Using GPAW with PBE, the maximum atomic spin moment and change in volume per atom were calculated for 16 point defects in crystals that contain germanium, and the results are gathered in the table.

| crystal | crystal structure | defect | max. spin moment of an atom (μB) | change in volume (%) |
|---|---|---|---|---|
| MnNiGe | P6_3/mmc | 25% Au | 3.50 | 10.911 |
| SiGe | zinc blende | Mn-doped, cell of 54 atoms | 3.19 | 0.174 |
| NiPdGe | P4/nmm | 25% Fe | 2.14 | −1.643 |
| SiGeO4 | Cmmm | Fe-doped, cell of 24 atoms | 1.62 | 1.614 |
| Ru4Si3Ge | R3 | 25% Mn | 1.14 | −2.741 |
| WSiGe | Amm2 | 25% Mn | 0.99 | −2.119 |
| GeO2 | P4_2/mnm | P-doped, cell of 24 atoms | 0.33 | 8.425 |
| Ge2Se3S | C2 | P-doped, +2% biaxial strain in the (100) plane, cell of 36 atoms | 0.28 | −0.285 |
| Si3Ge3N8 | R3 | C-doped, cell of 28 atoms | 0.23 | 1.094 |
| HfGeO4 | P6_3mc | Bi-doped, cell of 36 atoms | 0.16 | 3.469 |
| Li4SiGeS6 | Cm | Mg-doped, cell of 36 atoms | 0.15 | 1.341 |
| Si5GeN8 | Pm | Bi-doped, cell of 42 atoms | 0.15 | 3.777 |
| SiGeSe2S2 | C2 | Br-doped, cell of 36 atoms | 0.15 | 2.411 |
| GeSe2 | Fdd2 | 16.7% Sb | 0.14 | −3.585 |
| MgGeN2 | P3m1 | In-doped, cell of 36 atoms | 0.13 | 1.653 |
| Ge2SiN4 | I-42d | Bi-doped, cell of 28 atoms | 0.12 | 4.717 |

Within this table, the maximum atomic spin moment and the change in volume per atom show no clear relation to each other. Taken as a group, the 4 crystals that contain nitrogen show a mean maximum atomic spin moment of 0.16 μB. For the remaining crystals the mean is 1.15 μB.